Crystals of four elements and their maximum atomic spin moments

We calculated the maximum atomic spin moments of 11 crystals of four elements with HSE06, using the unnamed code, and collected the results in the table. The structures themselves were relaxed with PBEsol, not with the method used for the values. Mean atomic masses were taken from the formulas, not from the calculations.

```
crystal,structure,mean atomic mass (u),max. spin moment of an atom (μB)
MnPtTeSe,Pmma,114.1,4.2
Hf5Cr2WN8,Cm,80.8,2.2
HfVN2F2,Pm,49.2,0.9
HfTi2TaO8,Cmm2,48.6,0.6
Sr3ZrRuO7,I4mm,47.3,1.2
SrMnWO6,P312,46.9,2.8
Al2RuBiO6,R3,46.0,0.6
Sr2NiTeO6,I4/m,45.8,1.7
HfTi2VO8,Cmm2,37.8,0.8
BaSrMn2F12,R-3m,35.2,2.7
Ti2NbVO8,Pmmm,30.6,1.3
```

Compare Sr3ZrRuO7 and SrMnWO6: the mean atomic mass is almost equal (47.3 u against 46.9 u), while the maximum atomic spin moment is 1.2 μB against 2.8 μB. Compare the mean atomic mass and maximum atomic spin moment columns: no clear pattern links them. Take the 3 crystals that contain manganese. Their mean maximum atomic spin moment is 3.2 μB, against 1.2 μB for the others.